Computed longitudinal speed of sound and shear modulus for crystals of space group Cc

Here we have 9 crystals of space group Cc, and for each one the table lists the longitudinal speed of sound and shear modulus, all calculated with MACE-MPA-0+D3(BJ) in MACE.

| crystal | longitudinal speed of sound (km/s) | shear modulus (GPa) |
|---|---|---|
| HfSiN2O | 5.3 | 51 |
| MgZnSiGeO6 | 5.5 | 44 |
| BaBrClO6 | 3.1 | 12 |
| NbCuO3 | 6.0 | 40 |
| ZnSnAsP | 4.8 | 30 |
| ZrSiN2O | 6.9 | 38 |
| TiGeN2O | 4.7 | 31 |
| GaP3O9 | 6.4 | 49 |
| In3SbP2 | 4.2 | 23 |

Nothing in the table has a shear modulus above that of HfSiN2O, 51 GPa, or below that of BaBrClO6, 12 GPa. Broadly, crystals with a higher longitudinal speed of sound also have a higher shear modulus, though not every pair follows this. One exception is ZrSiN2O against HfSiN2O: ZrSiN2O has the higher longitudinal speed of sound (6.9 km/s against 5.3 km/s), yet its shear modulus is lower, 38 GPa against 51 GPa. If we take just the 3 crystals that contain silicon, their shear modulus averages 44 GPa, against 31 GPa for the other crystals. Calculations like these do not tell us whether every one of these crystals can actually be made, and some exist only on paper.